**Minimum direct gaps across crystals that contain tin**

The rows hold 7 crystals that contain tin. Their minimum direct gaps are calculated values, obtained with HSE06@PBE in GPAW. The structures were relaxed beforehand with rev-vdW-DF2. Mean atomic masses follow from the formulas. They are not results of the calculations.

| crystal | structure | mean atomic mass (u) | minimum direct gap (eV) |
|---|---|---|---|
| SnPb7Se6S2 | Pm | 131.7 | 0.5 |
| Zn2SnTe3 | P3m1 | 105.4 | 1.5 |
| SnSe | Cmcm | 98.8 | 0.6 |
| PtSnSe2S2 | P3m1 | 89.3 | 1.8 |
| Ge3SnBr8 | P-6m2 | 81.3 | 2.9 |
| CaSnI2F2 | P4mm | 75.1 | 3.0 |
| Mg2CdSn5O8 | Pm | 55.2 | 1.8 |

Crystals with a higher mean atomic mass tend to have a smaller minimum direct gap. One exception is Ge3SnBr8. Its mean atomic mass is higher than that of Mg2CdSn5O8, 81.3 u against 55.2 u. Yet its minimum direct gap is larger, 2.9 eV against 1.8 eV.